### Table of density of states near the Fermi level and defect formation energy: point defects in crystals that contain arsenic

The table collects calculated density of states near the Fermi level and defect formation energy for 13 point defects in crystals that contain arsenic. The method was PBEsol, and the program VASP.

| crystal | crystal structure | defect | DOS within 0.4 eV of the Fermi level (states/eV per atom) | defect formation energy (eV) |
|---|---|---|---|---|
| Ti4As3 | I-43d | Ti vacancy, cell of 27 atoms | 0.73 | −0.1 |
| CdSnAsP | R3m | Cd vacancy, cell of 27 atoms | 0.29 | 1.2 |
| NbMoAs2 | P-3m1 | As-on-Nb antisite (site 2 of 2), cell of 32 atoms | 0.48 | 3.6 |
| Ga2InSbAs2 | P3m1 | Ga-on-As antisite (next to 3 Ga and 1 In), cell of 24 atoms | 0.23 | 1.4 |
| ZnGeAs2 | R3m | Li interstitial, cell of 29 atoms | 0.17 | −0.9 |
| AlGaAsN | R3m | As vacancy, cell of 27 atoms | 0.14 | −0.6 |
| AlIn3Sb3As | R3m | As-on-Al antisite, cell of 32 atoms | 0.48 | 0.3 |
| AlIn2As2N | Imm2 | Al vacancy, cell of 29 atoms | 0.33 | 2.5 |
| Mg2AsH | P4/mmm | As vacancy, cell of 31 atoms | 0.12 | 2.9 |
| Mg3Cu2As2Te | P4/mmm | Cu vacancy, cell of 31 atoms | 0.32 | −0.2 |
| BaTi2As2O | P4/mmm | Ti interstitial, cell of 25 atoms | 0.69 | 1.6 |
| GaIn5As6 | Amm2 | In vacancy (next to 6 As and 2 In), cell of 23 atoms | 0.34 | 0.9 |
| GaIn3Sb2As2 | Pm | Cu interstitial, cell of 33 atoms | 0.39 | 0.5 |

Looking down the column for defect formation energy, we find the highest value for the As-on-Nb antisite in NbMoAs2 (3.6 eV) and the lowest for the Li interstitial in ZnGeAs2 (−0.9 eV). Knowing the density of states near the Fermi level of a crystal in this table tells us little about its defect formation energy.

The defect energies are for neutral defects, with atoms exchanged with the pure elements.